# Computed maximum shift of a host atom and outward shift of the neighbours for a set of point defects in crystals that contain oxygen

For 15 point defects in crystals that contain oxygen, the maximum shift of a host atom and outward shift of the neighbours are given in the following table. The values were obtained from calculations with PET-OMat-S in UPET 0.3.1.

```
crystal    crystal structure                                               defect  max. shift of a host atom (Å)  mean outward shift of neighbours (Å)
WMoO6                   P4/n                          W vacancy, cell of 31 atoms                          1.702                                 -0.38
ZrHf2TiO8                I-4    Ti-on-Hf antisite (4-fold site), cell of 24 atoms                          0.246                                 -0.16
InGaZnO4                 R3m                  Ga-on-Zn antisite, cell of 28 atoms                          0.112                                 -0.11
ZrTiO4                  Pnc2                  Ti-on-Zr antisite, cell of 24 atoms                          0.148                                 -0.09
Zr3HfO8                 Amm2            O vacancy (site 4 of 6), cell of 23 atoms                          0.107                                 -0.05
TiO                    P-62m                          O vacancy, cell of 35 atoms                          0.071                                 -0.03
Mg2TiO4                 Imma  O vacancy (next to 3 Mg and 1 Ti), cell of 27 atoms                          0.144                                  0.05
Na5Ag3O4              I4/mmm    Na-on-Ag antisite (site 1 of 2), cell of 24 atoms                          0.066                                  0.05
MgCr2O4               spinel                  Cr-on-Mg antisite, cell of 28 atoms                          0.058                                  0.06
AlGa2InO6                 R3    In-on-Ga antisite (site 1 of 2), cell of 40 atoms                          0.160                                  0.12
ZnCdO2                  P3m1           Cd vacancy (site 3 of 3), cell of 35 atoms                          0.318                                  0.14
Li2ZrMoO6                 R3                  Zr-on-Mo antisite, cell of 40 atoms                          0.206                                  0.15
ScZnGaO4                 R3m                         Zn vacancy, cell of 27 atoms                          0.209                                  0.20
LiAlSn2O6                 R3           Sn vacancy (site 1 of 2), cell of 39 atoms                          0.685                                  0.20
MgZn5O6                   Cm           Zn vacancy (site 5 of 5), cell of 35 atoms                          0.263                                  0.21
```

The largest outward shift of the neighbours in the table is found for the Zn vacancy in MgZn5O6 (0.21 Å), and the smallest outward shift of the neighbours for the W vacancy in WMoO6 (-0.38 Å). No clear relation between outward shift of the neighbours and maximum shift of a host atom can be seen in this table.